## Effective hole mass and band gap of crystals of four elements

This entry collects effective hole mass and band gap of 19 crystals of four elements. We calculated everything with TASK, using GPAW 26.7.0. All geometries had been relaxed with PBEsol before this step. Mean atomic mass is worked out from the formula, not computed in the runs.

```
crystal,mean atomic mass (u),hole mass (mₑ),band gap (eV)
MgZnCd2Te4 (Cm),103.1,0.364,2.44
Al2Ag2SO3 (C2),43.7,2.020,2.02
ZrTiSn2O6 (I4mm),47.3,0.546,2.19
Ba2TiPbO6 (Fm-3m),62.6,1.238,2.22
HfZn2SnO6 (R3),52.4,3.239,4.36
BeHg2Te2S (Imm2),116.2,0.165,0.58
ZnCd2SeS2 (Imm2),72.2,0.403,2.62
ZrHfSn2O6 (R3m),60.3,0.880,4.05
KLiHgTe2 (I-4m2),100.4,0.303,1.52
SrCdAsBr (Pmm2),88.7,0.763,0.80
Zn2GaCuS4 (I-42m),49.0,0.740,2.55
Be2GaCuS4 (I-42m),34.9,0.714,2.75
MgZnSn2O6 (R3),42.3,2.160,3.62
MgCd2SeS2 (Imm2),65.4,0.545,3.24
Ga2AgAuS4 (P222_1),71.6,0.581,1.54
Zn4Te2SeS (Amm2),78.5,0.310,2.26
Ca6AsP2I3 (C2/m),63.2,0.839,2.54
Y4TeSeO4 (Cmmm),62.6,0.516,2.87
Cd2HgTe2Se (I-4m2),126.6,0.200,1.05
```

- Roughly speaking, effective hole mass runs against mean atomic mass: a higher mean atomic mass mostly goes with a smaller effective hole mass.
- Compare SrCdAsBr with Y4TeSeO4: mean atomic mass is 88.7 u and 62.6 u, effective hole mass is 0.763 mₑ and 0.516 mₑ. So SrCdAsBr has the higher mean atomic mass but the larger effective hole mass.
- Likewise for Ba2TiPbO6 and Be2GaCuS4: with 62.6 u against 34.9 u, Ba2TiPbO6 has the higher mean atomic mass, yet Ba2TiPbO6 is the one whose effective hole mass is larger (1.238 mₑ vs. 0.714 mₑ).
- The effective hole mass of HfZn2SnO6 is largest in the table at 3.239 mₑ, while that of BeHg2Te2S is smallest at 0.165 mₑ.
- Among the crystals, 4 contain tin. Their mean effective hole mass is 1.706 mₑ, against 0.647 mₑ for the remaining ones.